The table lists the mean nearest-neighbour distance and lattice parameter c of 14 crystals of space group C222 that contain oxygen, calculated with WC in SIESTA 5.4.2. The mean atomic mass follows directly from the formula and is not a calculated value.

| crystal | mean atomic mass (u) | mean nearest-neighbour distance (Å) | c (Å) |
|---|---|---|---|
| Zr3HfO8 | 48.3 | 2.063 | 5.6597 |
| HfNb3O8 | 48.8 | 2.015 | 5.7202 |
| LaScTa2O8 | 56.1 | 2.011 | 5.5542 |
| Zr2HfTiO8 | 44.7 | 2.008 | 5.5711 |
| TaNb3O8 | 49.0 | 1.992 | 5.6874 |
| TiNb3O8 | 37.9 | 1.983 | 5.6311 |
| Nb3VO8 | 38.1 | 1.968 | 5.6031 |
| Ti2NbVO8 | 30.6 | 1.946 | 5.4187 |
| HfTi3O8 | 37.5 | 1.940 | 5.4125 |
| Ti2SnO6 | 34.5 | 1.823 | 6.4294 |
| Ti2GeO6 | 29.4 | 1.782 | 6.1949 |
| HfSi2O6 | 36.7 | 1.663 | 5.9798 |
| Si2GeO6 | 25.0 | 1.642 | 5.6738 |
| GeC2O6 | 21.4 | 1.436 | 5.1767 |

No clear link between lattice parameter c and mean nearest-neighbour distance appears in these data. The largest lattice parameter c belongs to Ti2SnO6, at 6.4294 Å, and the smallest lattice parameter c to GeC2O6, at 5.1767 Å. With almost equal lattice parameter c, 5.6597 Å for Zr3HfO8 and 5.6738 Å for Si2GeO6, the two still differ clearly in mean nearest-neighbour distance, 2.063 Å against 1.642 Å.